### Table: bulk modulus and Poisson's ratio for crystals that contain potassium

The table lists 8 crystals that contain potassium. For each, the bulk modulus and Poisson's ratio come from PET-OMAD-S calculations run in UPET 0.3.1.

```
crystal           bulk modulus (GPa)  Poisson's ratio
K2NaInF6 (Fm-3m)               40.56            0.276
KAgO (I4/mmm)                  31.00            0.320
K2AgP (Cmcm)                   23.50            0.262
K4Ag2AsP (Amm2)                21.94            0.257
KLiHgTe2 (I-4m2)               20.21            0.344
K2S3 (Pnma)                    17.77            0.298
K4TeSe (P4/mmm)                15.16            0.275
K3P (P6_3/mmc)                 14.19            0.301
```

For this set, the bulk modulus and the Poisson's ratio appear unrelated. Of the crystals in the table, KLiHgTe2 has the highest Poisson's ratio, 0.344, and K4Ag2AsP the lowest Poisson's ratio, 0.257. Split the table by whether the crystals contain phosphorus: the 3 that do average 0.273 in Poisson's ratio, the others 0.303.